Crystals that contain cadmium: formation energy and minimum direct gap

The calculations used r2SCAN as implemented in GPAW. They were carried out for 15 crystals that contain cadmium. The table gives the resulting formation energy and minimum direct gap. The mean atomic mass depends only on the formula. It is not an output of the calculations. Calculations of this kind leave open whether each crystal can be made. Some of the crystals exist only on paper.

| crystal | structure | mean atomic mass (u) | formation energy (eV/atom) | minimum direct gap (eV) |
|---|---|---|---|---|
| BaCdFeH6 | F-43m | 34.63 | -0.1426 | 1.90 |
| CdAgHCO3 | P-6m2 | 40.19 | -0.8253 | 2.79 |
| Cd2HgC3N6 | C2/m | 45.46 | 0.1234 | 1.96 |
| CdP2 | I4_122 | 58.12 | -0.1831 | 1.78 |
| K4CdAs2 | R-3m | 59.81 | -0.5554 | 1.08 |
| Zn2CdSeS2 | I-4m2 | 64.38 | -0.8796 | 1.80 |
| ZnGa4CdSe8 | C2 | 77.75 | -0.7585 | 1.95 |
| ZnCdHgS3 | Cm | 79.09 | -0.6831 | 1.11 |
| AlInCdTe2S2 | C2 | 81.93 | -0.7496 | 1.59 |
| CdAs2 | I4_122 | 87.42 | -0.1525 | 1.18 |
| Cd6Te2Se3S | P3m1 | 99.89 | -0.6761 | 0.51 |
| MgZnCd3Te5 | Cm | 106.49 | -0.6573 | 1.55 |
| CdSnTeSe | Ima2 | 109.42 | -0.3384 | 0.51 |
| HgCdSe2 | P-4m2 | 117.74 | -0.5157 | 0.20 |
| CdHg5Te6 | P1 | 156.75 | -0.2317 | 1.01 |

In most pairs of crystals, the one with the larger minimum direct gap has the lower mean atomic mass. AlInCdTe2S2 and K4CdAs2 go against this tendency. AlInCdTe2S2 has the larger minimum direct gap, 1.59 eV against 1.08 eV. Yet its mean atomic mass is higher, 81.93 u against 59.81 u. The tendency also fails for ZnGa4CdSe8 relative to CdP2. Here ZnGa4CdSe8 is the crystal with the larger minimum direct gap, 1.95 eV as opposed to 1.78 eV. Its mean atomic mass, however, is higher than that of CdP2, with 77.75 u as opposed to 58.12 u. The largest minimum direct gap in the table belongs to CdAgHCO3, with 2.79 eV. The smallest belongs to HgCdSe2, with 0.20 eV. Split the table into the 5 crystals that contain selenium and the others. The mean minimum direct gap is 0.99 eV in the first group. It is 1.59 eV in the second.